## Computed maximum zone-centre phonon frequency without LO shift, volume per atom and bulk modulus of crystals of space group Cmmm

Listed below are the maximum zone-centre phonon frequency without LO shift, volume per atom and bulk modulus of 15 crystals of space group Cmmm. The values were calculated with VASP 6.6.1 at the PBEsol level.

| crystal | max. phonon at Γ, no LO shift (cm⁻¹) | volume per atom (Å³) | bulk modulus (GPa) |
|---|---|---|---|
| Rb2Ca2BrCl5 | 279.38 | 31.1 | 25.3 |
| In3Ni2Cu | 246.39 | 17.1 | 110.4 |
| AlIn3Pt2 | 259.48 | 20.5 | 113.4 |
| In3CoNi2 | 258.05 | 16.7 | 122.2 |
| TaNbAl6 | 397.25 | 15.6 | 136.8 |
| SrCaZr2O6 | 758.77 | 13.4 | 156.7 |
| Al4RuMo | 368.34 | 14.4 | 158.4 |
| BiAsO4 | 683.51 | 12.8 | 161.3 |
| Al4Ni3Pt | 392.95 | 12.4 | 179.8 |
| YNbO4 | 784.40 | 13.1 | 182.1 |
| TaSi | 397.07 | 15.4 | 193.3 |
| VGaO4 | 794.21 | 9.9 | 201.2 |
| NbWSi4 | 400.18 | 13.9 | 207.8 |
| VMnO4 | 705.98 | 9.4 | 220.4 |
| RuWO4 | 775.14 | 10.7 | 281.2 |

With 281.2 GPa, the bulk modulus of RuWO4 is the highest in the set. The lowest bulk modulus, 25.3 GPa, is calculated for Rb2Ca2BrCl5. Crystals with a larger volume per atom tend to show a lower bulk modulus. An exception is provided by NbWSi4 and Al4Ni3Pt: NbWSi4 has the larger volume per atom (13.9 Å³ against 12.4 Å³), yet its bulk modulus is higher (207.8 GPa against 179.8 GPa). For the 6 crystals that contain oxygen, the bulk modulus averages 200.5 GPa, against 138.6 GPa for all other entries.